Listed below are 16 films with (001) faces that contain copper with their mean nearest-neighbour distance and surface energy, as obtained from PBEsol calculations in GPAW 26.7.0.

| crystal | crystal structure | film | mean nearest-neighbour distance (Å) | surface energy (J/m²) |
|---|---|---|---|---|
| Rb2CuBr2Cl2(001) | Cmce | 3.6 Å | 2.56 | 0.130 |
| CuSe2(001) | Pa-3 | 6.1 Å | 2.41 | 0.282 |
| CuS2(001) | Pa-3 | 8.6 Å | 2.15 | 0.327 |
| TiCu4S4(001) | I-42m | 20.9 Å | 2.29 | 0.340 |
| CoCuTe4(001) | P2_1/c | 12.7 Å | 2.52 | 0.529 |
| Al2Cu(001) | P2/m | 13.1 Å | 2.60 | 1.083 |
| Al4Cu(001) | I4/m | 3.9 Å | 2.57 | 1.105 |
| CuAg(001) | P2_1/m | 12.0 Å | 2.55 | 1.320 |
| CuP2(001) | P2_1/c | 13.7 Å | 2.21 | 1.342 |
| Cu3Au2(001) | C2/m | 5.6 Å | 2.50 | 1.410 |
| Al2Cu3(001) | C2/m | 5.2 Å | 2.42 | 1.633 |
| Cu(001) | fcc | 10.7 Å | 2.51 | 1.784 |
| NiCu2(001) | I4/mmm | 21.1 Å | 2.47 | 1.819 |
| Cu6Ag(001) | C2/m | 11.5 Å | 2.50 | 1.984 |
| Ni2Cu3(001) | C2/m | 15.9 Å | 2.43 | 2.596 |
| TiCu(001) | P4/nmm | 17.5 Å | 2.56 | 2.734 |

CuS2(001) has the smallest mean nearest-neighbour distance in the table, at 2.15 Å. The largest mean nearest-neighbour distance, 2.60 Å, is found for Al2Cu(001). No clear relation between mean nearest-neighbour distance and surface energy is seen in this table. CuAg(001) and TiCu(001) have nearly the same mean nearest-neighbour distance (2.55 Å and 2.56 Å), but their surface energy differs clearly: 1.320 J/m² and 2.734 J/m².